Here we collect 16 films that contain boron and list their electron affinity and band gap. All values were calculated with LDA, using CP2K.

```
crystal	crystal structure	film	electron affinity (eV)	band gap (eV)
B6AsP2N3(10-10)	P31m	13.0 Å	4.22	0.187
BP(110)	zinc blende	12.8 Å	5.34	0.313
ScBSe3(100)	I-4m2	3.6 Å	4.77	0.400
AlBSb2(11-20)	R3m	8.1 Å	4.52	0.416
BAs(110)	zinc blende	8.5 Å	4.90	0.436
Al2In2BAs5(010)	Cm	7.9 Å	4.36	0.878
Al3InBAs5(11-20)	R3m	7.9 Å	4.24	0.919
Ga2BSb2As(100)	Imm2	4.0 Å	4.01	0.924
B2PN(11-20)	R3m	5.8 Å	4.46	1.062
B6P(0001)	R-3m	7.9 Å	4.43	1.139
AlBBiAs(11-20)	R3m	3.9 Å	4.01	1.176
B3AsN2(100)	Imm2	8.6 Å	4.43	1.477
Al5Ga3B2N10(11-20)	–	8 Å, B at the surface	3.29	2.158
AlGaB2N4(11-20)	P3m1	7.2 Å	3.18	2.166
AlB2N3(010)	Cm	7.9 Å	2.82	2.527
BSbO4(100)	I-4	7.2 Å	4.04	2.596
```

The band gap runs from 0.187 eV for B6AsP2N3(10-10) up to 2.596 eV for BSbO4(100). In most cases, going to a crystal with a larger electron affinity brings a smaller band gap. A counterexample is B2PN(11-20), which has a larger electron affinity than B6AsP2N3(10-10) (4.46 eV against 4.22 eV) and still a band gap that is larger (1.062 eV against 0.187 eV). The electron affinity hardly differs between AlBBiAs(11-20) (4.01 eV) and BSbO4(100) (4.04 eV). The band gap, on the other hand, does: 1.176 eV against 2.596 eV.